Results for crystals of space group P3m1 (elastic constant C44 and Poisson's ratio)

What follows are calculated elastic constant C44 and Poisson's ratio for 6 crystals of space group P3m1. I did the calculations in MACE at the MACE-MPA-0 level.

```
crystal    C44 (GPa)  Poisson's ratio
CaTiTeO2        48.0             0.35
InNiAuSn        37.3             0.34
GaIn2P3         27.7             0.30
Co3Rh2Ru        91.6             0.29
PtSi5SnC5       74.7             0.27
Zr2HfCN2       177.3             0.24
```

There is a loose tendency for crystals with a higher Poisson's ratio to have a lower elastic constant C44. An exception I noticed is CaTiTeO2: its Poisson's ratio of 0.35 is above the 0.30 of GaIn2P3, but its elastic constant C44, 48.0 GPa, is higher than the 27.7 GPa I get for GaIn2P3.